**A computational survey of minimum direct gap, surface energy, electron affinity and ionisation energy in films with (11-20) faces**

Using VASP 6.6.1 at the PBE level, we have calculated the minimum direct gap, surface energy, electron affinity and ionisation energy of 13 films with (11-20) faces. The results are collected in the table below.

```
crystal,crystal structure,film,minimum direct gap (eV),surface energy (J/m²),electron affinity (eV),ionisation energy (eV)
Al2O3(11-20),R3m,7.6 Å,3.25,1.4,3.558,6.68
CdHgS2(11-20),P3m1,8.4 Å,1.35,0.2,4.583,5.93
BeCdTeSe(11-20),P3m1,6.2 Å,1.97,0.2,3.740,5.69
Cd2Hg2SeS3(11-20),P3m1,10.7 Å,1.25,0.2,4.357,5.60
ZnHgTeS(11-20),R3m,4.3 Å,1.65,0.1,3.902,5.55
GaAlAs2(11-20),P3m1,10.1 Å,1.42,0.6,3.911,5.25
CsKBr2(11-20),R-3m,7.5 Å,3.52,0.2,1.704,5.23
GaInAs2(11-20),P3m1,8.4 Å,1.11,0.4,3.999,5.11
B2PN(11-20),R3m,8.7 Å,1.01,0.4,4.582,4.85
Sb(11-20),R-3m,6.6 Å,0.43,0.4,4.384,4.69
TiSiC2(11-20),P6_3mc,8.1 Å,0.62,1.9,3.619,4.23
VTlC2(11-20),R3m,7.0 Å,0.47,-0.6,3.504,3.75
CaBe2CS(11-20),P3m1,3.4 Å,1.11,0.5,1.743,2.85
```

Of the crystals considered, TiSiC2(11-20) has the highest surface energy, at 1.9 J/m², whereas VTlC2(11-20) has the lowest, at −0.6 J/m². The surface energy and the ionisation energy do not appear to be related in any systematic way here.